### Values of formation energy, density and volume per atom in crystals of space group P-3m1

The formation energy, density and volume per atom in this table rest on calculations with PET-MAD-S 1.6 in UPET and cover 9 crystals of space group P-3m1.

```
crystal     formation energy (eV/atom)  density (g/cm³)  volume per atom (Å³)
K2AgBr3                         −1.556              3.8                 31.26
Al2GaBr9                        −0.894              3.6                 32.13
Al2GaInSe6                      −0.665              4.8                 24.39
Ga3Pt2                          −0.653             12.1                 16.39
In3Pd2                          −0.561              9.3                 19.93
YGe2Pb2                         −0.324              7.5                 28.57
Bi3Se2S                         −0.133              8.3                 27.12
Ge3Sn                            0.051              5.4                 26.11
GePbC                            0.818              8.0                 20.27
```

Crystals with a higher density tend to have a smaller volume per atom, though not in every case. YGe2Pb2 runs against this trend. Its density is higher than that of Al2GaInSe6 (7.5 g/cm³ against 4.8 g/cm³), yet its volume per atom is larger (28.57 Å³ against 24.39 Å³). The higher density of YGe2Pb2 compared with Al2GaInSe6 comes from the mean atomic mass, 129.71 u against 71.23 u. This outweighs the larger volume per atom of YGe2Pb2. The table places Ga3Pt2 at the top in density with 12.1 g/cm³ and Al2GaBr9 at the bottom with 3.6 g/cm³.